Calculations with G0W0@PBE in VASP supplied the band gaps shown here for 16 crystals that contain germanium. Before the calculations, each structure was relaxed with PBEsol. Unlike the other columns, the mean atomic mass comes directly from the formula, not from calculation.

```
crystal	mean atomic mass (u)	band gap (eV)
ZrGeO4 (P-4m2)	38	2.283
GeSiC2 (P6_3mc)	31	3.057
LaTaGe2O8 (I-4m2)	49	4.697
Si3Ge (P3m1)	39	0.850
SiGe7 (P-43m)	67	0.759
GeSiC2 (P-4m2)	31	2.209
ZrGeO4 (I4_1/a)	38	5.784
SiGe (Ama2)	50	0.868
CaLi2GeO4 (I-42m)	24	6.701
SrLi2GeS4 (I-42m)	38	3.657
RuGe (zinc blende)	87	0.415
Si2GeSnO8 (P2/m)	31	4.701
ZrTiGe2O6 (P4mm)	38	2.282
HfTiGe2O6 (Fm-3m)	47	1.836
Si2GeO6 (C222)	25	7.852
Si5Ge3 (Pmm2)	45	0.864
```

Values of band gap range from 0.415 eV for RuGe up to 7.852 eV for Si2GeO6. Sorting by band gap shows a tendency: the larger the band gap, the lower the mean atomic mass, with some departures. Consider LaTaGe2O8 and GeSiC2 (P-4m2). Although the band gap of LaTaGe2O8 is larger (4.697 eV against 2.209 eV), its mean atomic mass is higher: 49 u against 31 u. Crystals that contain oxygen, 8 in all, reach a mean band gap of 4.517 eV. The remaining ones come to 1.585 eV.